Table of effective electron mass, mean nearest-neighbour distance and effective hole mass for crystals that contain aluminium

With PBE in the unnamed code, the effective electron mass, mean nearest-neighbour distance and effective hole mass were calculated for 8 crystals that contain aluminium, and the table collects the results.

| crystal | electron mass (mₑ) | mean nearest-neighbour distance (Å) | hole mass (mₑ) |
|---|---|---|---|
| Al3SbAs2 (Pm) | 0.12 | 2.51 | 0.216 |
| YSc2Al2N5 (R3m) | 0.33 | 2.19 | 0.433 |
| YScAl2In4N8 (Fmm2) | 0.11 | 2.21 | 0.540 |
| Ba2Al4AsP3 (P2_1) | 0.51 | 2.59 | 0.638 |
| Zn2Al2CdO6 (R3m) | 0.28 | 1.96 | 1.278 |
| LuAlO3 (R32) | 0.39 | 2.01 | 1.636 |
| Al3BiO6 (R3) | 0.63 | 1.94 | 1.896 |
| Sr4AlSbO8 (C2/m) | 0.48 | 2.12 | 2.684 |

Crystals with a larger effective hole mass tend to have a larger effective electron mass as well. An exception is LuAlO3: its effective hole mass is larger than that of Ba2Al4AsP3 (1.636 mₑ against 0.638 mₑ), yet its effective electron mass is smaller (0.39 mₑ against 0.51 mₑ). Of the crystals listed, Al3BiO6 has the largest effective electron mass, at 0.63 mₑ, and YScAl2In4N8 the smallest effective electron mass, at 0.11 mₑ. Averaged over the 4 crystals that contain oxygen, the effective electron mass is 0.45 mₑ, against 0.27 mₑ for the rest.